The following table gives the work function and density of states near the Fermi level for 9 films with (010) faces. The values are results of PBE calculations run in Quantum ESPRESSO.

| crystal | crystal structure | film | work function (eV) | DOS within 0.2 eV of the Fermi level (states/eV per atom) |
|---|---|---|---|---|
| HfTa2NbO8(010) | Imm2 | 10.5 Å | 3.318 | 0.4 |
| TaNbN2(010) | – | 12 Å, N at the surface | 3.866 | 0.4 |
| HfSi(010) | Pnma | 7.6 Å | 3.600 | 0.5 |
| PdBi2(010) | C2/m | 8.7 Å | 4.194 | 0.5 |
| Ru2AsP(010) | Pmc2_1 | 6.5 Å | 4.195 | 0.6 |
| HfTi2NbSi4(010) | – | 10 Å, Nb at the surface | 4.093 | 0.7 |
| FeCo(010) | P2_1/m | 8.0 Å | 4.839 | 0.9 |
| TaW(010) | Imma | 4.6 Å | 4.538 | 1.2 |
| TiMo(010) | Cmmm | 4.7 Å | 4.569 | 1.4 |

Crystals with a higher density of states near the Fermi level tend to have a larger work function as well, although the relation is not strict. Against this tendency, HfSi(010) has a higher density of states near the Fermi level than TaNbN2(010) (0.5 states/eV per atom and 0.4 states/eV per atom) but a smaller work function (3.600 eV and 3.866 eV). Among the entries, FeCo(010) has the largest work function, at 4.839 eV, and HfTa2NbO8(010) has the smallest work function, at 3.318 eV. Taken as a group, the 3 crystals that contain hafnium have a mean work function of 3.670 eV, against 4.367 eV for the rest of the table.